Table of Poisson's ratio, band gap and lattice parameter a: crystals of space group P3m1 that contain tellurium

Listed below are Poisson's ratio, band gap and lattice parameter a of 9 crystals of space group P3m1 that contain tellurium. All values were calculated with PBEsol using VASP. The band gaps from PBEsol usually fall short of measured ones.

```
crystal,Poisson's ratio,band gap (eV),a (Å)
BaTiTe3,0.33,0.2,4.847
Hg4Te3Se,0.36,0.0,4.542
ZnCd2Te2Se,0.34,0.3,4.389
BeCd5Te4Se2,0.35,0.3,4.377
Mg2Cd2TeSe3,0.36,0.9,4.343
Zn2CdTe2Se,0.32,0.2,4.281
Zn3HgTe2Se2,0.33,0.0,4.201
Zn2TeSe,0.31,0.5,4.135
Zn6TeS5,0.31,0.2,3.871
```

Crystals with a higher Poisson's ratio mostly have a larger lattice parameter a as well. Mg2Cd2TeSe3 and BaTiTe3 go against this tendency. The Poisson's ratio of Mg2Cd2TeSe3 is 0.36 and that of BaTiTe3 is 0.33, but the lattice parameter a of Mg2Cd2TeSe3, 4.343 Å, is smaller than that of BaTiTe3, 4.847 Å. Mean Poisson's ratio: 0.32 for the 5 crystals that contain zinc, 0.35 for the others.